Each row of the table is one of 9 crystals that contain aluminium. The columns hold minimum optical phonon frequency and lattice thermal conductivity at 300 K, and these were computed in the unnamed code with PBEsol.

```
crystal            min. optical phonon at Γ (cm⁻¹)  lattice thermal conductivity at 300 K (W/(m K))
AlGa2In2Sb5 (R3m)                               26                                            10.31
Al2In3Sb5 (I-4m2)                               34                                             8.76
Al5InAs6 (P3m1)                                 35                                            22.41
Al3InSb4 (Pmm2)                                 44                                            15.25
Al3Ga2Sb5 (I-4m2)                               44                                            29.13
Al3InP4 (Amm2)                                  65                                            31.27
GaAlAs2 (P-4m2)                                 69                                            36.83
Al5InN6 (P3m1)                                  75                                            96.79
AlGa4N5 (I-4m2)                                128                                           108.61
```

The lattice thermal conductivity at 300 K and the minimum optical phonon frequency tend to move together. A crystal with a higher lattice thermal conductivity at 300 K usually has a higher minimum optical phonon frequency as well. AlGa2In2Sb5 and Al2In3Sb5 go against this tendency. AlGa2In2Sb5 has the higher lattice thermal conductivity at 300 K of the two (10.31 W/(m K) and 8.76 W/(m K)), but its minimum optical phonon frequency of 26 cm⁻¹ is lower than that of Al2In3Sb5, which is 34 cm⁻¹. The highest minimum optical phonon frequency in this set belongs to AlGa4N5, and the lowest minimum optical phonon frequency belongs to AlGa2In2Sb5. Their values are 128 cm⁻¹ and 26 cm⁻¹. Averaged over the 4 crystals that contain antimony, the minimum optical phonon frequency is 37 cm⁻¹. Averaged over all other crystals, it is 74 cm⁻¹.